# Crystals that contain magnesium: minimum direct gaps

We begin with a table of 11 crystals that contain magnesium and their minimum direct gaps. The values come from calculations with LDA (VWN), carried out in FLEUR. Before these calculations, the structures had been relaxed with another method, PBE+D3(BJ). The mean atomic mass follows from the formula alone, so it is not among the calculated results.

| crystal | minimum direct gap (eV) | mean atomic mass (u) |
|---|---|---|
| MgZnCl4 (C2/m) | 4.22 | 38.58 |
| MgCdCl4 (P2/m) | 3.51 | 46.42 |
| MgAl2SiO6 (P-3m1) | 1.48 | 20.23 |
| MgI2 (CdI2 type) | 3.48 | 92.70 |
| MgI2 (P6_3mc) | 3.50 | 92.70 |
| MgBr2 (CdI2 type) | 4.03 | 61.37 |
| MgSnO2 (I4mm) | 1.99 | 43.75 |
| MgSnO2 (P4mm) | 1.89 | 43.75 |
| MgTe (rock salt) | 2.24 | 75.95 |
| Mg2ZnCl6 (C2/m) | 4.47 | 36.30 |
| Mg2SbI (R3m) | 0.18 | 74.32 |

In this table the mean atomic mass and the minimum direct gap show no clear relation to each other. Among the crystals in the table, Mg2ZnCl6 has the largest minimum direct gap (4.47 eV), and Mg2SbI has the smallest minimum direct gap (0.18 eV). Among the crystals, 3 contain chlorine. Their mean minimum direct gap is 4.07 eV, against 2.35 eV for the other crystals.